**Crystals that contain indium compared by volume per atom and density**

The rows hold 9 crystals that contain indium. Their volume per atom and density are calculated values, obtained with PBEsol in VASP. The mean atomic mass is not a calculated result. It follows from the formula.

| crystal | structure | mean atomic mass (u) | volume per atom (Å³) | density (g/cm³) |
|---|---|---|---|---|
| MgGaInSnN4 | Pm | 48 | 13.613 | 5.8 |
| NbInN2 | P4/mmm | 59 | 11.703 | 8.4 |
| AlIn2AsP2 | P3m1 | 66 | 24.522 | 4.4 |
| NbInTe2O2 | P2_1 | 82 | 20.556 | 6.7 |
| In2CuRh | P4/mmm | 99 | 16.329 | 10.1 |
| Al2In3Sb5 | Cm | 101 | 32.422 | 5.2 |
| GaIn3Sb3P | Amm2 | 101 | 30.748 | 5.5 |
| AlIn3Sb4 | Pmm2 | 107 | 33.171 | 5.4 |
| AlGaInBiSb4 | Ama2 | 113 | 33.626 | 5.6 |

AlGaInBiSb4 has the largest volume per atom in the table, 33.626 Å³. NbInN2 has the smallest volume per atom, 11.703 Å³. Sort the rows by mean atomic mass, and the volume per atom mostly rises along with it. In2CuRh and AlIn2AsP2 go against this. In2CuRh has the higher mean atomic mass (99 u against 66 u) but the smaller volume per atom (16.329 Å³ against 24.522 Å³). Split the table. The 4 crystals that contain antimony average 32.492 Å³ in volume per atom, the remaining ones 17.345 Å³.